Below are the ionisation energy, minimum direct gap and electron affinity of 13 films with (11-20) faces. None of these numbers comes from experiment. They were all calculated in CP2K 2026.2 at the LDA level. Before these calculations, each structure was relaxed with PBEsol.

| crystal | crystal structure | film | ionisation energy (eV) | minimum direct gap (eV) | electron affinity (eV) |
|---|---|---|---|---|---|
| Al4C3(11-20) | R-3m | 5.0 Å | 4.742 | 0.381 | 4.54 |
| GaInN2(11-20) | P3m1 | 5.0 Å | 5.637 | 0.576 | 5.06 |
| MgPbO3(11-20) | R3c | 5.4 Å | 7.030 | 0.685 | 6.38 |
| Ga3AlAs4(11-20) | R3m | 10.0 Å | 5.070 | 0.960 | 4.37 |
| Al2PN(11-20) | P3m1 | 8.6 Å | 5.143 | 1.042 | 4.10 |
| B2PN(11-20) | P3m1 | 5.8 Å | 5.497 | 1.042 | 4.69 |
| AlInSbAs(11-20) | R3m | 3.9 Å | 5.040 | 1.167 | 4.09 |
| Si2Ge3Sn(11-20) | P3m1 | 8.1 Å, H-capped | 4.415 | 1.218 | 3.23 |
| AlGa2As3(11-20) | P3m1 | 8.0 Å | 5.154 | 1.370 | 4.16 |
| GaAlN2(11-20) | P3m1 | 7.9 Å | 5.979 | 2.135 | 3.84 |
| Ga2AsN(11-20) | R3m | 3.6 Å | 5.566 | 2.161 | 3.54 |
| MgO(11-20) | wurtzite | 5.0 Å | 5.500 | 2.507 | 2.99 |
| PbSbAsO6(11-20) | P312 | 5.1 Å | 6.926 | 2.809 | 4.27 |

A rough rule holds in this set. A larger minimum direct gap tends to come with a smaller electron affinity. Treat it as a tendency only. Not every pair follows the trend. For PbSbAsO6(11-20) the minimum direct gap is 2.809 eV and the electron affinity is 4.27 eV. For Si2Ge3Sn(11-20) they are 1.218 eV and 3.23 eV. So PbSbAsO6(11-20) has the larger minimum direct gap, but its electron affinity is larger. Start with the extremes. MgPbO3(11-20) has the largest electron affinity in the table, at 6.38 eV. MgO(11-20) has the smallest, at 2.99 eV.